# Calculated band gap, density and volume per atom of crystals that contain gallium

In this section I turn to 13 crystals that contain gallium. Their band gap, density and volume per atom, as listed below, come from calculations with revPBE+D3(BJ) that I carried out in SIESTA 5.4.2. The mean atomic mass in the table is not a result of the calculations. It follows directly from the chemical formula.

```
crystal     structure  band gap (eV)  density (g/cm³)  mean atomic mass (u)  volume per atom (Å³)
Ga3InSe4         P3m1           0.56             5.14                    80                  25.8
GaInAs2           R3m           0.00             5.34                    84                  26.0
GaInP2            R3m           0.89             4.47                    62                  22.9
Ga2SeS          P-3m1           1.24             4.54                    63                  22.9
Ga3SbP2          P3m1           0.00             4.73                    65                  23.0
Ga2O3            C2/m           2.03             5.72                    37                  10.9
GaInAg2Se4        I-4           0.31             5.55                    90                  26.8
GaInSb2           R3m           0.00             5.54                   107                  32.1
GaAgSe2         I-42d           0.49             5.52                    84                  25.2
Ga3AsP2          P3m1           1.38             4.52                    58                  21.2
GaInN2            R3m           0.25             6.40                    53                  13.8
Ga3SbAsP         Imm2           0.45             5.05                    73                  23.9
Ga2TeSe           R3m           0.31             5.23                    87                  27.5
```

The largest volume per atom in the table belongs to GaInSb2 and the smallest to Ga2O3. On the whole, crystals with a higher mean atomic mass also have a larger volume per atom, although the rule is not without exceptions. Consider GaInAg2Se4 and Ga2TeSe. The mean atomic mass is 90 u for GaInAg2Se4 and 87 u for Ga2TeSe, so GaInAg2Se4 has the higher mean atomic mass. Its volume per atom, however, is smaller: 26.8 Å³, as against 27.5 Å³.

With revPBE+D3(BJ), one should expect band gaps that are usually smaller than the measured ones.